Calculated lattice parameter a, density and bulk modulus of crystals of space group I2_12_12_1

Below are 7 crystals of space group I2_12_12_1 with their lattice parameter a, density and bulk modulus. All values were calculated with PET-OMat-S using UPET 0.3.1.

| crystal | a (Å) | density (g/cm³) | bulk modulus (GPa) |
|---|---|---|---|
| SiGePbC | 5.17 | 6.74 | 70.44 |
| MgSnBiP | 6.04 | 5.09 | 37.57 |
| AlAgTeS | 5.94 | 4.65 | 43.74 |
| AlCuTeS | 5.73 | 4.51 | 60.43 |
| Al3AgAsPTe2 | 5.84 | 4.32 | 54.54 |
| MgSnSbP | 6.13 | 4.07 | 41.58 |
| MgSnAsP | 6.00 | 3.82 | 48.76 |

Bulk modulus ranges from 37.57 GPa for MgSnBiP to 70.44 GPa for SiGePbC. The tendency is clear but not strict: a larger lattice parameter a usually means a lower bulk modulus. The tendency fails for MgSnSbP and MgSnBiP. Although MgSnSbP has the larger lattice parameter a (6.13 Å against 6.04 Å), its bulk modulus is higher (41.58 GPa against 37.57 GPa). The 3 crystals that contain tin have a mean bulk modulus of 42.64 GPa, the others one of 57.29 GPa. Down the group, bulk modulus falls at each step: MgSnAsP 48.76 GPa, MgSnSbP 41.58 GPa, MgSnBiP 37.57 GPa.